Calculated band gap, effective electron mass and formation energy of crystals that contain caesium

Below, 10 crystals that contain caesium are compared by their band gap, effective electron mass and formation energy. Every entry is a calculated result, obtained with PBE in VASP. Band gaps calculated with PBE are usually smaller than measured ones.

| crystal | structure | band gap (eV) | electron mass (mₑ) | formation energy (eV/atom) |
|---|---|---|---|---|
| Cs3ScV2O8 | P-3m1 | 3.041 | 1.3 | -2.554 |
| CsBr | CsCl type | 4.237 | 0.3 | -1.837 |
| Cs3IO | P6_3/mmc | 1.518 | 0.3 | -1.315 |
| Cs3PBr6 | Fm-3m | 2.562 | 0.6 | -1.255 |
| Cs4SnPb3I12 | Pm | 2.211 | 0.6 | -1.145 |
| Cs5AgS3 | P-62m | 0.915 | 0.4 | -0.815 |
| Cs2PdBiAs | Amm2 | 0.529 | 0.3 | -0.457 |
| Cs4Cu6Te5 | P31m | 1.887 | 0.5 | -0.433 |
| CsAu3SbCl | P3m1 | 0.741 | 0.2 | -0.365 |
| CsK3Ag2Bi2 | Pm | 0.651 | 0.2 | -0.331 |

In general, the formation energy falls as the band gap rises, though not in every case. The tendency does not hold for Cs4SnPb3I12 and Cs3IO: Cs4SnPb3I12 has the larger band gap, 2.211 eV against 1.518 eV, but a higher formation energy, -1.145 eV/atom against -1.315 eV/atom. Cs4Cu6Te5 and Cs5AgS3 likewise do not follow the tendency. With 1.887 eV, Cs4Cu6Te5 has a larger band gap than Cs5AgS3, which reaches 0.915 eV. The formation energy of Cs4Cu6Te5 is nonetheless higher, at -0.433 eV/atom against -0.815 eV/atom. The formation energy ranges from -2.554 eV/atom for Cs3ScV2O8 to -0.331 eV/atom for CsK3Ag2Bi2.